This table holds calculated minimum direct gaps for 10 crystals with the cubic perovskite structure. The calculations used G0W0@PBE and were run in ABINIT 10.8.3. Before these calculations, I relaxed the crystal structures with PBE. Unlike the other columns, the mean atomic mass follows from the formula alone and needs no calculation.

```
crystal,minimum direct gap (eV),mean atomic mass (u)
KNbO3,2.99,36.00
CaSnO3,3.82,41.36
RbGeI3,1.06,107.76
PbTiO3,2.84,60.61
NaNbO3,3.35,32.78
RbSnBr3,1.25,88.78
TaAgO3,3.56,67.36
TlPbI3,2.06,158.46
LiPbI3,2.14,118.97
CsPbBr3,2.72,115.96
```

- Of the crystals in the table, CaSnO3 has the largest minimum direct gap, at 3.82 eV, and RbGeI3 has the smallest minimum direct gap, at 1.06 eV.
- Crystals with a larger minimum direct gap mostly have a lower mean atomic mass.
- Against this trend, CaSnO3 has a mean atomic mass of 41.36 u, which is higher than the 32.78 u of NaNbO3, although its minimum direct gap of 3.82 eV is larger than the 3.35 eV of NaNbO3.
- TaAgO3 and KNbO3 likewise do not follow the tendency. With 3.56 eV against 2.99 eV, TaAgO3 has the larger minimum direct gap, while its mean atomic mass, 67.36 u, is higher than the 36.00 u of KNbO3.